This table holds calculated maximum atomic spin moment and gap between filled and empty levels for 14 point defects in crystals that contain silicon. The calculations used PBEsol and were run in VASP. For the structures, I used the result of a relaxation with PBE done before these runs.

```
crystal    crystal structure                                            defect  max. spin moment of an atom (μB)  gap between filled and empty levels (eV)
MgZnSi2N4               P2_1  Si-on-N antisite (site 2 of 4), cell of 32 atoms                              0.18                                      0.12
Si3Ge3N8                  R3        N vacancy (next to 3 Si), cell of 27 atoms                              0.09                                      0.00
Zr2SiGeO8                I-4                        Ta-doped, cell of 48 atoms                              0.60                                      0.15
ZrSiO4                I4_1/a                      Zr vacancy, cell of 23 atoms                              0.47                                      0.00
YScSi2O7                  C2                        Ga-doped, cell of 33 atoms                              0.30                                      0.00
Mg2SiSnN4                I-4        Mg vacancy (site 2 of 2), cell of 39 atoms                              0.24                                      0.00
SiO2                      C2                        Ga-doped, cell of 24 atoms                              0.17                                      0.00
Si3Ge                   P3m1                 Ge interstitial, cell of 37 atoms                              0.00                                      0.00
Si2GeO6                   C2                                            25% Al                              0.15                                      0.00
Si5SnC6                 P3m1                  C interstitial, cell of 37 atoms                              0.35                                      0.04
WSiO4                  I-4m2                        Sb-doped, cell of 24 atoms                              0.62                                      0.20
In2Si2O7                C2/m                      Si vacancy, cell of 32 atoms                              0.85                                      0.08
Si3N4                  I-43d                       N vacancy, cell of 27 atoms                              0.09                                      0.00
Zr2HfSiO8               Cmmm                        Nb-doped, cell of 48 atoms                              0.75                                      0.59
```

Crystals with a larger maximum atomic spin moment mostly have a larger gap between filled and empty levels as well. The Zr vacancy in ZrSiO4 does not follow this: its maximum atomic spin moment is larger than that of the Si-on-N antisite in MgZnSi2N4 (0.47 μB against 0.18 μB), yet its gap between filled and empty levels is smaller (0.00 eV against 0.12 eV).

Comparing the Si vacancy in In2Si2O7 with Ta-doped Zr2SiGeO8 gives another exception, since for the Si vacancy in In2Si2O7 a larger maximum atomic spin moment (0.85 μB against 0.60 μB) comes together with a gap between filled and empty levels that is smaller (0.08 eV against 0.15 eV). Of the crystals in the table, the Si vacancy in In2Si2O7 has the largest maximum atomic spin moment, at 0.85 μB, and the Ge interstitial in Si3Ge has the smallest maximum atomic spin moment, at 0.00 μB.